For 10 crystals of space group Immm that contain oxygen, CP2K calculations at the PBE level give the band gap and formation energy shown below.

| crystal | band gap (eV) | formation energy (eV/atom) |
|---|---|---|
| ZrHf2O6 | 3.55 | -3.4841 |
| Zr2HfO6 | 3.46 | -3.4252 |
| HfTi3O8 | 1.91 | -3.1445 |
| Ti3SiO8 | 1.51 | -2.8452 |
| Hf2SnO6 | 1.94 | -2.7407 |
| HfSi3O8 | 3.61 | -2.6669 |
| ZrNb2O6 | 0.00 | -2.6308 |
| Hf2GeO6 | 0.83 | -2.6072 |
| HfW3O8 | 0.00 | -2.2610 |
| Sr2CuO3 | 0.00 | -2.0784 |

By and large, the crystals with the larger band gap are those with the lower formation energy. Against this tendency, the band gap of HfSi3O8 exceeds that of HfTi3O8 (3.61 eV against 1.91 eV), while its formation energy is higher: -2.6669 eV/atom against -3.1445 eV/atom. Averaged over the 7 crystals that contain hafnium, the band gap is 2.19 eV. Over the remaining crystals it is 0.50 eV.